This entry gives the calculated bulk modulus, volume per atom and formation energy for 9 crystals that contain germanium, obtained with MACE-MPA-0 in MACE.

| crystal | structure | bulk modulus (GPa) | volume per atom (Å³) | formation energy (eV/atom) |
|---|---|---|---|---|
| LiAlGe | half-Heusler | 57 | 17.95 | -0.262 |
| Ti2WGe6 | C222 | 154 | 15.78 | -0.273 |
| NiPt2Ge2 | Amm2 | 154 | 15.44 | -0.385 |
| NiPd3Pt2Ge3 | Pm | 163 | 15.02 | -0.462 |
| Pd3Ir3Si2Ge | P-6 | 216 | 14.50 | -0.494 |
| Mg2GeSnN4 | Pc | 132 | 13.30 | -0.506 |
| ZrSiGeSnO8 | P1 | 13 | 20.57 | -2.351 |
| HfGeO4 | P2_1/c | 185 | 11.12 | -2.678 |
| ZrHfTiGeO8 | Pmmm | 201 | 11.61 | -2.985 |

The bulk modulus ranges from 13 GPa for ZrSiGeSnO8 to 216 GPa for Pd3Ir3Si2Ge. The bulk modulus and the volume per atom mostly run in opposite directions: a higher bulk modulus usually comes with a smaller volume per atom. NiPd3Pt2Ge3 runs against this trend. Its bulk modulus is higher than that of Mg2GeSnN4 (163 GPa against 132 GPa), yet its volume per atom is larger (15.02 Å³ against 13.30 Å³).